Table contents: lattice parameter a and formation energy of 14 crystals of space group P3m1 that contain nitrogen, from optB88-vdW calculations performed with CP2K 2026.2.

```
crystal     a (Å)  formation energy (eV/atom)
HfTiNbN3     3.12                       -1.80
ScAlN2       3.32                       -1.73
Zr2NbCN2     3.25                       -1.50
Sc2AlInN4    3.44                       -1.36
GaAlN2       3.17                       -1.13
TiTaCN       3.06                       -1.03
Al3Ga2InN6   3.22                       -1.02
HfW2CN2      3.07                       -0.63
TaWCN        2.92                       -0.58
AlInB2N4     2.96                       -0.56
AlAsN2       3.12                       -0.39
Ga5BAs2N4    3.37                       -0.28
Ga5BSb2N4    3.30                       -0.21
GaIn5As5N    4.24                       -0.01
```

No correlation between formation energy and lattice parameter a can be identified from these values. For the subset of 3 crystals that contain arsenic, the mean lattice parameter a is 3.58 Å. For the remaining crystals it is 3.17 Å.

These calculations do not establish whether all of these crystals can be synthesised. Some are known only as computed structures.